### Calculated band gaps of crystals that contain oxygen

We report the band gaps of 12 crystals that contain oxygen, calculated at the LDA level with VASP. Mean atomic mass is derived from composition, not from the calculations.

```
crystal,structure,band gap (eV),mean atomic mass (u)
PbO,P4/nmm,1.03,111.60
PbO,Pbcm,2.00,111.60
EuO,rock salt,0.00,83.98
Ba2IrO6F,Fm-3m,0.00,58.19
BaTiO3,cubic perovskite,1.79,46.64
MnO,R-3m,0.49,35.47
MnO2,P6_3/mmc,0.18,28.98
MgO,P4mm,5.02,20.15
SiO2,P4_32_12,5.47,20.03
SiO2,P-1,5.33,20.03
SiO2,P3_221,5.83,20.03
Mg3Si4H2O12,P-1,5.29,18.06
```

Where the mean atomic mass is higher, the band gap is usually smaller. This does not hold for PbO (Pbcm) and MnO2: PbO (Pbcm) has the higher mean atomic mass (111.60 u against 28.98 u), but its band gap is larger (2.00 eV against 0.18 eV).

PbO (P4/nmm) and Ba2IrO6F also deviate from this trend. Although PbO (P4/nmm) has the higher mean atomic mass (111.60 u against 58.19 u for Ba2IrO6F), its band gap is larger, at 1.03 eV compared with 0.00 eV. A mean band gap of 5.48 eV is found for the 4 crystals that contain silicon. The remaining crystals average 1.31 eV.